# The maximum atomic spin moment, volume per atom and formation energy of crystals that contain strontium

The table below lists the maximum atomic spin moment, volume per atom and formation energy of 9 crystals that contain strontium, calculated with PBEsol in VASP 6.6.1. Whereas the other quantities were calculated, the mean atomic mass is fixed by the chemical formula.

```
crystal,structure,mean atomic mass (u),max. spin moment of an atom (μB),volume per atom (Å³),formation energy (eV/atom)
SrEuTl4,P-6m2,176.2,6.62,29.54,-0.395
SrFePt,Imma,112.8,2.63,18.57,-0.248
SrEuSiGe3,Imm2,80.9,6.50,22.91,-0.545
Sr2CrAuO4,P4/mmm,61.0,3.33,14.21,-1.813
Sr2FeBiO6,Fm-3m,53.6,2.45,13.35,-1.932
SrFeCuO3,P2/m,42.5,2.58,13.69,-1.593
SrMnCO2,P4/mmm,37.3,1.92,11.35,-1.046
SrSc2FeO6,R-3,32.9,1.71,12.33,-2.658
SrTi2B2O7,R32,26.4,0.87,15.62,-2.694
```

Of the crystals in the table, SrEuTl4 has the largest maximum atomic spin moment (6.62 μB) and SrTi2B2O7 the smallest (0.87 μB). In most cases, a higher mean atomic mass is accompanied by a larger maximum atomic spin moment. The tendency does not hold for SrFePt and SrEuSiGe3. The mean atomic mass is 112.8 u for SrFePt and 80.9 u for SrEuSiGe3, but the maximum atomic spin moment of SrFePt, 2.63 μB, is smaller than the 6.50 μB of SrEuSiGe3.